Calculated surface energy and mean nearest-neighbour distance for films with (111) faces that contain iron

The table below lists surface energy and mean nearest-neighbour distance for 10 films with (111) faces that contain iron, all calculated with PET-OMat-S in UPET.

| crystal | crystal structure | film | surface energy (J/m²) | mean nearest-neighbour distance (Å) |
|---|---|---|---|---|
| Fe(111) | bcc | 4.8 Å | 2.8 | 2.379 |
| Fe3Ni(111) | Cu3Au type | 6.0 Å | 2.2 | 2.446 |
| FeCo3(111) | Cu3Au type | 6.0 Å | 2.2 | 2.482 |
| FeNi3(111) | Cu3Au type | 6.1 Å | 2.1 | 2.472 |
| Fe3Pt(111) | Cu3Au type | 8.5 Å | 2.0 | 2.597 |
| Fe3Pd(111) | Cu3Au type | 8.6 Å | 1.9 | 2.557 |
| GaFe3(111) | Cu3Au type | 8.3 Å | 1.8 | 2.526 |
| Fe3Ge(111) | Cu3Au type | 4.1 Å | 1.6 | 2.472 |
| FePt3(111) | Cu3Au type | 4.5 Å | 1.6 | 2.639 |
| FePd3(111) | Cu3Au type | 4.4 Å | 1.4 | 2.591 |

In most cases a larger mean nearest-neighbour distance goes along with a lower surface energy. The trend breaks for Fe3Pt(111) and Fe3Ge(111). With 2.597 Å against 2.472 Å, the mean nearest-neighbour distance of Fe3Pt(111) is larger, while its surface energy of 2.0 J/m² is higher than the 1.6 J/m² of Fe3Ge(111). For surface energy, the range runs from 1.4 J/m² for FePd3(111) up to 2.8 J/m² for Fe(111).